The table below lists the shear modulus and Poisson's ratio of 8 crystals of four elements. I calculate all values with MACE-MPA-0 in MACE.

```
crystal,shear modulus (GPa),Poisson's ratio
MgCuSeS (P3m1),11,0.408
Cd4HgSe2S3 (R3m),13,0.368
Al3NiCuPt (Amm2),43,0.366
TaNbV2O10 (Pm),49,0.313
ScInSi2O7 (C2/c),65,0.310
Fe3Ni4Pd4Pt (Pmm2),84,0.306
Ta2Co11NiMo2 (Amm2),106,0.301
ZrHfTi4N6 (C2/m),131,0.279
```

Here the Poisson's ratio runs against the shear modulus without exception: the one order is the reverse of the other. ZrHfTi4N6 has the highest shear modulus in the table, 131 GPa, and MgCuSeS the lowest, 11 GPa.